Below you'll find 11 crystals that contain lithium with their formation energy, density and volume per atom. These are calculated values. The method was SevenNet-l3i5, run in SevenNet. The mean atomic mass was not calculated. It is read off from the formula of each crystal.

| crystal | structure | formation energy (eV/atom) | density (g/cm³) | mean atomic mass (u) | volume per atom (Å³) |
|---|---|---|---|---|---|
| Li2Ge2O5 | Ccc2 | -1.86 | 3.4 | 26.6 | 13.1 |
| LiC6 | P6/mmm | -0.11 | 2.2 | 11.3 | 8.6 |
| CsLiTa2O6 | R3m | -2.48 | 7.2 | 59.8 | 13.7 |
| LiY6Ag | P-6m2 | 0.08 | 4.7 | 81.0 | 28.9 |
| SrLi2TaNbO7 | I4mm | -2.71 | 5.5 | 40.6 | 12.3 |
| K2NaLiTa4O12 | Amm2 | -2.65 | 6.6 | 51.2 | 12.9 |
| Li2La | cubic Laves | 0.08 | 3.2 | 50.9 | 26.2 |
| CaLiAlAg | F-43m | -0.22 | 3.8 | 45.5 | 20.1 |
| Li2MnN2 | P-3m1 | -0.47 | 3.8 | 19.4 | 8.5 |
| NaLiAl2O4 | C2/m | -2.61 | 3.4 | 18.5 | 9.1 |
| LiGaO2 | Pna2_1 | -2.03 | 4.0 | 27.2 | 11.2 |

Crystals with a higher mean atomic mass mostly have a larger volume per atom as well. It is a tendency, not a strict rule. Compare CsLiTa2O6 with Li2La. CsLiTa2O6 has the higher mean atomic mass of the two, 59.8 u against 50.9 u. Its volume per atom is still smaller, 13.7 Å³ against 26.2 Å³.

SrLi2TaNbO7 and Li2Ge2O5 also go against the tendency. With 40.6 u against 26.6 u, SrLi2TaNbO7 has the higher mean atomic mass. Its volume per atom of 12.3 Å³ is still smaller than the 13.1 Å³ of Li2Ge2O5. LiY6Ag has the largest volume per atom in the table, at 28.9 Å³. Li2MnN2 has the smallest, at 8.5 Å³. K2NaLiTa4O12 and Li2La have nearly the same mean atomic mass, 51.2 u and 50.9 u. Their volume per atom differs clearly, 12.9 Å³ against 26.2 Å³. The 6 crystals that contain oxygen have a mean volume per atom of 12.1 Å³. The others average 18.5 Å³.